## Table of outward shift of the neighbours, density of states near the Fermi level and maximum shift of a host atom for point defects in crystals that contain tin

Listed below are 14 point defects in crystals that contain tin with their outward shift of the neighbours, density of states near the Fermi level and maximum shift of a host atom. These are calculated values, obtained with PBEsol in the unnamed code.

```
crystal     crystal structure                                                                   defect  mean outward shift of neighbours (Å)  DOS within 0.4 eV of the Fermi level (states/eV per atom)  max. shift of a host atom (Å)
SnC                       R3m                               Sn vacancy (site 2 of 4), cell of 31 atoms                                  0.17                                                       0.12                          0.227
Si7Ge2SnC6                 Pm                        Sn-on-Si antisite (site 7 of 7), cell of 32 atoms                                  0.15                                                       0.12                          0.237
Ni4CuAuSn2               R-3m  Au-on-Ni antisite (next to 1 Au, 3 Cu, 6 Ni and 4 Sn), cell of 32 atoms                                  0.04                                                       0.49                          0.194
Si8Ge5Sn                  R3m                        Ge-on-Si antisite (site 1 of 8), cell of 42 atoms                                  0.04                                                       0.11                          0.042
Sn4As3                   R-3m                               Sn vacancy (6-fold site), cell of 27 atoms                                  0.04                                                       0.37                          0.143
CoCuSn2                 P-3m1                                             Co vacancy, cell of 35 atoms                                 -0.01                                                       0.62                          0.047
Ag4SnBi                 F-43m                                             Sn vacancy, cell of 23 atoms                                 -0.03                                                       0.35                          0.489
LiMg14Sn                 Amm2                               Mg vacancy (site 6 of 7), cell of 31 atoms                                 -0.04                                                       0.40                          0.090
In3Cu8Sn                  R3m              In vacancy (next to 12 Cu, 1 In and 3 Sn), cell of 35 atoms                                 -0.07                                                       0.30                          0.463
Si4GeSn2C5                 Cm                                C vacancy (site 4 of 5), cell of 35 atoms                                 -0.25                                                       0.04                          0.930
Ge7Sn                     R3m                               Ge vacancy (site 1 of 7), cell of 31 atoms                                 -0.40                                                       0.21                          0.427
Ge2Sn                    P3m1                               Sn vacancy (site 1 of 2), cell of 23 atoms                                 -0.40                                                       0.30                          0.556
SiGeSn2                  P3m1                               Sn vacancy (site 3 of 4), cell of 31 atoms                                 -0.52                                                       0.29                          0.691
Ge11Sn5                  Pmm2                               Sn vacancy (site 2 of 3), cell of 31 atoms                                 -0.72                                                       0.25                          2.240
```

The outward shift of the neighbours is largest for the Sn vacancy in SnC and smallest for the Sn vacancy in Ge11Sn5, at 0.17 Å and -0.72 Å. There is a general tendency for the outward shift of the neighbours to be smaller where the maximum shift of a host atom is larger.

This does not hold for the Sn vacancy in SnC and the Co vacancy in CoCuSn2. The maximum shift of a host atom of the Sn vacancy in SnC is larger, at 0.227 Å against 0.047 Å, but its outward shift of the neighbours is larger, at 0.17 Å against -0.01 Å. The 7 crystals that contain germanium have a mean outward shift of the neighbours of -0.30 Å, the others one of 0.01 Å.